In this section I turn to 12 crystals with the rutile structure. Their lattice parameter c and volume per atom, as listed below, come from calculations with MACE-MPA-0 that I carried out in MACE.

| crystal | c (Å) | volume per atom (Å³) |
|---|---|---|
| MgF2 | 3.101 | 11.4 |
| SbO2 | 3.381 | 13.9 |
| GeS2 | 3.466 | 20.9 |
| MnF2 | 3.353 | 13.9 |
| V2N | 2.942 | 10.8 |
| SnO2 | 3.227 | 12.5 |
| SnS2 | 3.810 | 24.2 |
| ZnF2 | 3.178 | 12.3 |
| SnSe2 | 4.136 | 28.3 |
| IrO2 | 3.204 | 11.1 |
| TiSe2 | 3.573 | 23.4 |
| TiS2 | 3.416 | 19.6 |

The largest volume per atom in the table belongs to SnSe2 and the smallest to V2N. On the whole, crystals with a larger volume per atom also have a larger lattice parameter c, although the rule is not without exceptions. I note an exception in MgF2 and IrO2. Although MgF2 has a larger volume per atom (11.4 Å³) than IrO2 (11.1 Å³), its lattice parameter c of 3.101 Å is smaller than the 3.204 Å found for IrO2. I have separated the 3 crystals that contain tin from the rest. Their mean volume per atom is 21.7 Å³, against 15.3 Å³ for the others. A steady rise of the volume per atom appears in the series SnO2 12.5 Å³, SnS2 24.2 Å³, SnSe2 28.3 Å³, in which only one element changes, moving down a group.